Data brief: mean nearest-neighbour distance and surface energy of films that contain hafnium

The table lists mean nearest-neighbour distance and surface energy for 10 films that contain hafnium. All values were calculated with PET-MAD-S 1.6 in UPET.

```
crystal          crystal structure    film  mean nearest-neighbour distance (Å)  surface energy (J/m²)
HfPdSi(001)                   Pnma   7.6 Å                               2.5433                   2.54
HfMoP(10-10)                 P-62m  12.0 Å                               2.5476                   2.36
HfSi(010)                     Pnma   3.8 Å                               2.5595                   2.00
HfAl2(10-10)              P6_3/mmc   9.0 Å                               2.7232                   1.88
Hf2AsP(11-20)             P6_3/mmc   9.2 Å                               2.5343                   1.86
Hf2Nb3(010)                   Fmmm   7.4 Å                               2.8324                   1.81
Hf4N3(100)                  I4/mmm   9.0 Å                               2.1978                   1.79
ZrHfSi4(100)                  Pmma   3.7 Å                               2.4741                   1.63
HfSn(001)                    P2_13   8.4 Å                               2.9261                   1.42
Rb2CaHfSe4(010)               C2/m   8.1 Å                               2.8084                   0.37
```

In this set, the surface energy does not follow the mean nearest-neighbour distance in any clear way.